For 13 crystals that contain aluminium, the band gap, minimum optical phonon frequency, maximum zone-centre phonon frequency without LO shift and mean nearest-neighbour distance given below were obtained from revPBE+D3(BJ) calculations performed with CP2K 2026.2.

| crystal | structure | band gap (eV) | min. optical phonon at Γ (cm⁻¹) | max. phonon at Γ, no LO shift (cm⁻¹) | mean nearest-neighbour distance (Å) |
|---|---|---|---|---|---|
| AlInAsP | P3m1 | 0.856 | 58 | 398 | 2.4553 |
| Al3B2As3P2 | Imm2 | 0.371 | 66 | 653 | 2.2015 |
| AlInO3 | R32 | 2.396 | 142 | 679 | 1.9760 |
| LuAl2GaO6 | R3 | 3.920 | 148 | 704 | 1.9192 |
| Al3As2P | P3m1 | 1.456 | 66 | 449 | 2.3852 |
| Al2AsP | R3m | 1.408 | 87 | 440 | 2.3642 |
| Al2InP2N | P3m1 | 0.000 | 54 | 532 | 2.2300 |
| AlGaIn2O6 | P-6m2 | 1.704 | 90 | 730 | 1.9733 |
| Al3In2As3P2 | Imm2 | 1.426 | 47 | 424 | 2.4386 |
| AlInSbAs | Pm | 0.241 | 49 | 348 | 2.5564 |
| LaAlO3 | cubic perovskite | 3.386 | 168 | 684 | 2.0464 |
| AlInBiAs | Pm | 0.000 | 35 | 332 | 2.5856 |
| Al2AsP | R-3m | 0.000 | 161 | 353 | 2.5091 |

As a rule, though not without exceptions, crystals whose mean nearest-neighbour distance is larger have a smaller band gap. An exception is AlInAsP: its mean nearest-neighbour distance (2.4553 Å) is larger than that of Al2InP2N (2.2300 Å), yet its band gap (0.856 eV) is larger than that of Al2InP2N (0.000 eV).

The trend is also broken by Al3As2P relative to Al3B2As3P2: despite a larger mean nearest-neighbour distance (2.3852 Å versus 2.2015 Å), Al3As2P shows a band gap of 1.456 eV, which is larger than the 0.371 eV of Al3B2As3P2. Separating the 4 crystals that contain oxygen from the others gives mean values of the band gap of 2.852 eV and 0.640 eV, respectively.